### Overview of mean nearest-neighbour distance and density of states near the Fermi level in crystals that contain mercury

The table lists the mean nearest-neighbour distance and density of states near the Fermi level of 8 crystals that contain mercury, calculated with r2SCAN+D3(BJ) in VASP. Values of mean atomic mass follow from each formula and are not outputs of the calculations.

```
crystal	structure	mean atomic mass (u)	mean nearest-neighbour distance (Å)	DOS within 0.2 eV of the Fermi level (states/eV per atom)
HgI	CsCl type	164	3.4020	0.328
HgI	rock salt	164	3.2136	0.586
HgBr	rock salt	140	3.0607	0.557
HgCl	rock salt	118	2.9511	0.562
HgSbAs	P3m1	132	2.8374	0.276
CaLi4HgSn2	R-3m	63	2.7849	0.315
Hg2GeSnO5	P3m1	75	2.1435	0.157
HgGeH6	Fm-3m	35	1.7263	0.120
```

Most crystals with a higher density of states near the Fermi level also show a larger mean nearest-neighbour distance, although the pattern is not strict. Against this tendency, HgCl combines a higher density of states near the Fermi level than HgI (CsCl type) (0.562 states/eV per atom against 0.328 states/eV per atom) with a mean nearest-neighbour distance that is smaller (2.9511 Å against 3.4020 Å).